Electronic permittivity, Young's modulus, band gap and bulk modulus across crystals that contain lithium

The table below lists the electronic permittivity, Young's modulus, band gap and bulk modulus of 9 crystals that contain lithium, all calculated with PBE in VASP.

```
crystal             electronic relative permittivity  Young's modulus (GPa)  band gap (eV)  bulk modulus (GPa)
NaLi2Rh3O6 (C2/m)                                7.1                 140.86            1.2              118.76
Li2WGeO6 (R-3)                                   5.4                 266.18            2.6              161.63
Li3P (P6/mmm)                                    5.2                  38.26            1.0               29.33
Li2PbO2 (C2/c)                                   4.8                  30.01            2.4               33.36
Li2TaPO6 (R-3)                                   4.7                 306.02            3.5              185.04
LiH (rock salt)                                  4.4                  92.83            3.0               36.46
Li6CdO4 (P4_2/nmc)                               3.4                  84.14            2.8               78.60
Li4BrCl3 (R-3m)                                  3.1                  46.91            5.1               30.27
NaLiBrCl (R3m)                                   2.9                  29.42            4.5               24.58
```

- The highest bulk modulus belongs to Li2TaPO6 (185.04 GPa), the lowest to NaLiBrCl (24.58 GPa).
- There is a rough trend. A higher bulk modulus usually comes with a higher Young's modulus.
- Compare Li2PbO2 and Li3P: Li2PbO2 has a bulk modulus of 33.36 GPa and Li3P one of 29.33 GPa, so Li2PbO2 has the higher bulk modulus. Its Young's modulus is lower, though: 30.01 GPa for Li2PbO2, 38.26 GPa for Li3P.
- Mean bulk modulus: 115.48 GPa for the 5 crystals that contain oxygen, 30.16 GPa for all others.